### Point defects in crystals that contain copper: change in volume per atom, substitution energy and distance to the site's neighbours

MACE 0.3.16 calculations with MACE-MPA-0 give the change in volume per atom, substitution energy and distance to the site's neighbours listed here for 14 point defects in crystals that contain copper.

| crystal | crystal structure | defect | change in volume (%) | substitution energy (eV) | mean distance to neighbours (Å) |
|---|---|---|---|---|---|
| GaCuHg2Se4 | I-42m | Na-doped, cell of 32 atoms | -0.12 | -1.467 | 2.75 |
| GaCuSe2 | I-42d | Hg-doped, cell of 32 atoms | 2.52 | 0.713 | 2.68 |
| Cu2HgSnTe4 | I-42m | Sb-doped, cell of 32 atoms | 0.68 | 0.717 | 2.94 |
| SrCuSb | P6_3/mmc | Ge-doped, cell of 24 atoms | -0.98 | 0.872 | 2.48 |
| InCuSe2 | I-42d | Au-doped, cell of 32 atoms | -0.87 | 1.468 | 2.61 |
| Ga2Cu | P4/mmm | Zn-doped, cell of 24 atoms | 1.01 | 0.347 | 2.72 |
| Ga2InCuO4 | P-6m2 | Al-doped, cell of 32 atoms | -0.99 | -2.718 | 1.97 |
| Al5Cu | P-3m1 | Au-doped, cell of 24 atoms | 1.52 | -0.413 | 2.77 |
| CdCu2SiS4 | Pmn2_1 | Cl-doped, cell of 32 atoms | 1.81 | 0.176 | 2.84 |
| ScInCu2O4 | P2/m | Cd-doped, cell of 32 atoms | 0.95 | 1.204 | 2.34 |
| Ga2CuAgSe4 | I-4 | Pb-doped, cell of 32 atoms | 4.32 | 0.606 | 2.92 |
| ZnCu2GeTe4 | I-42m | Cd-doped, cell of 32 atoms | 2.65 | -0.308 | 2.83 |
| CaCuH3 | cubic perovskite | Co-doped, cell of 40 atoms | -1.17 | -1.038 | 1.66 |
| Al5NiCu2Ag2 | Cm | Sn-doped, cell of 30 atoms | 2.30 | 0.611 | 2.75 |

The change in volume per atom does not follow the substitution energy in any clear way here. The highest substitution energy belongs to Au-doped InCuSe2 (1.468 eV), the lowest to Al-doped Ga2InCuO4 (-2.718 eV).

The defects carry no charge. Atoms removed or added are exchanged with the pure elements.